## Results for crystals that contain lutetium: band gap, formation energy and effective electron mass

The following table gives calculated values for 9 crystals that contain lutetium: the band gap, formation energy and effective electron mass, obtained with r2SCAN+rVV10 in the unnamed plane-wave code.

```
crystal,structure,band gap (eV),formation energy (eV/atom),electron mass (mₑ)
Lu2Ge2O5,P-3m1,0.78,-2.253,0.381
Ba3Lu2O6,I4/mmm,2.67,-3.341,1.128
LuCuCl2F2,P4mm,1.14,-2.544,0.390
Lu2Pb2O7,C2/m,1.56,-2.193,0.339
LaLuGa2O6,I-42m,4.32,-2.963,0.823
LaLuTa2S8,Cm,0.52,-1.552,0.429
LaLuZr2O7,Imma,3.56,-3.806,0.672
Lu2Cl3F3,P-6m2,4.96,-3.056,0.986
LuAuO2,P6_3/mmc,2.72,-2.446,0.607
```

Crystals with a higher formation energy tend to have a smaller effective electron mass, though not without exception. Compare LaLuTa2S8 with Lu2Ge2O5: the formation energy is higher for LaLuTa2S8 (-1.552 eV/atom) than for Lu2Ge2O5 (-2.253 eV/atom), while the effective electron mass of LaLuTa2S8 (0.429 mₑ) is larger than that of Lu2Ge2O5 (0.381 mₑ). This is an exception to the tendency. No crystal in the table has an effective electron mass above that of Ba3Lu2O6, which is 1.128 mₑ, and none has one below that of Lu2Pb2O7, which is 0.339 mₑ.